## Computed Debye temperature, formation energy, longitudinal speed of sound and Young's modulus for crystals that contain germanium

Below are 9 crystals that contain germanium. The Debye temperature, formation energy, longitudinal speed of sound and Young's modulus shown for them are PBEsol results from the unnamed code.

| crystal | structure | elastic Debye temperature (K) | formation energy (eV/atom) | longitudinal speed of sound (km/s) | Young's modulus (GPa) |
|---|---|---|---|---|---|
| Hf6Ta2Si2GeC | C2 | 384.64 | −0.52 | 5.01 | 284.14 |
| ReGe2 | I4/mmm | 376.08 | 0.13 | 5.04 | 246.67 |
| HfMnIrGe | F-43m | 320.41 | −0.45 | 4.78 | 209.82 |
| ZrHfTiGeO8 | P2 | 432.90 | −2.91 | 6.67 | 141.16 |
| Ge7C | Pmn2_1 | 369.81 | 0.33 | 5.17 | 124.26 |
| Zn2GePbP4 | I-4 | 336.16 | −0.09 | 4.98 | 103.84 |
| Ge3TeSeS | P3m1 | 266.39 | −0.19 | 3.93 | 72.82 |
| CdCuAgGeTe4 | I-4 | 183.09 | −0.12 | 3.47 | 46.90 |
| TiSi2GeO8 | C2 | 375.17 | −2.57 | 3.93 | 36.66 |

In the table, Hf6Ta2Si2GeC has the highest Young's modulus. That value is 284.14 GPa. At the other end sits TiSi2GeO8, with 36.66 GPa. Put the Young's modulus next to the longitudinal speed of sound. Where the Young's modulus is higher, the longitudinal speed of sound is mostly higher as well.

Compare Hf6Ta2Si2GeC with ZrHfTiGeO8. The Young's modulus is 284.14 GPa for Hf6Ta2Si2GeC and 141.16 GPa for ZrHfTiGeO8. The longitudinal speed of sound is 5.01 km/s for Hf6Ta2Si2GeC and 6.67 km/s for ZrHfTiGeO8. So here the trend breaks, since the longitudinal speed of sound of Hf6Ta2Si2GeC is lower. HfMnIrGe and Ge7C are another case. Compare the Young's modulus first: 209.82 GPa for HfMnIrGe and 124.26 GPa for Ge7C. So HfMnIrGe has the higher Young's modulus. Now the longitudinal speed of sound: 4.78 km/s for HfMnIrGe and 5.17 km/s for Ge7C. So the longitudinal speed of sound of HfMnIrGe is lower, which goes against the tendency. Now split the table. 3 crystals contain hafnium. Their mean Young's modulus is 211.71 GPa. The others average 105.19 GPa.